The table below lists work function and density of states near the Fermi level for 12 films with (001) faces, calculated with optB86b-vdW in VASP 6.6.1. The structures used were those relaxed previously with PBE, a separate method.

```
crystal         crystal structure                     film  work function (eV)  DOS within 0.2 eV of the Fermi level (states/eV per atom)
FeReMo(001)                     –  13 Å, Re at the surface                5.47                                                       1.03
Cu2Pd(001)                      –  11 Å, Pd at the surface                5.37                                                       0.52
Ta2Au(001)                      –  10 Å, Au at the surface                5.18                                                       0.93
TaW2(001)                    Fmmm                   13.6 Å                5.01                                                       0.63
CoNiSi2(001)                 P2_1                   17.9 Å                4.93                                                       0.48
FeB(001)                     Pnma                    8.0 Å                4.91                                                       0.69
NiSi(001)                   P2_13                    4.5 Å                4.89                                                       0.42
PdSbTe(001)                 P2_13                   13.3 Å                4.75                                                       0.45
PtIrSi2(001)               P2_1/m                    6.1 Å                4.61                                                       0.39
Ga2Ni3Sn2(001)               C2/m                   14.7 Å                4.45                                                       0.40
Ta(001)                         –  10 Å, Ta at the surface                4.03                                                       0.85
Nb(001)                       bcc                    6.6 Å                3.86                                                       1.80
```

Within this set, the density of states near the Fermi level gives no clear indication of the work function. The work function ranges from 3.86 eV for Nb(001) to 5.47 eV for FeReMo(001).